## Calculated band gaps for crystals of space group Cc

The following table gives band gaps for 9 crystals of space group Cc, as calculated by CP2K at the PBE level. All structures had been relaxed beforehand using PBEsol. Mean atomic mass is derived from the formula, not from the calculations.

| crystal | mean atomic mass (u) | band gap (eV) |
|---|---|---|
| P2Te2O9 | 35 | 3.64 |
| Ge2N2O | 38 | 2.67 |
| ZnSiS3 | 38 | 2.56 |
| SiSnN2O | 38 | 2.49 |
| YAlGaN3 | 38 | 2.41 |
| AlAuAsBr | 95 | 1.47 |
| BaPI | 98 | 0.15 |
| Cu2SnS3 | 57 | 0.00 |
| FeNi2C | 46 | 0.00 |

The data show a general tendency for mean atomic mass to fall as band gap rises. The tendency does not hold for AlAuAsBr compared with FeNi2C. Although AlAuAsBr has the larger band gap (1.47 eV, against 0.00 eV for FeNi2C), its mean atomic mass of 95 u is higher than the 46 u of FeNi2C. Crystals that contain oxygen (3 entries) have a mean band gap of 2.93 eV, the others one of 1.10 eV.

Band gaps from PBE generally underestimate measured values.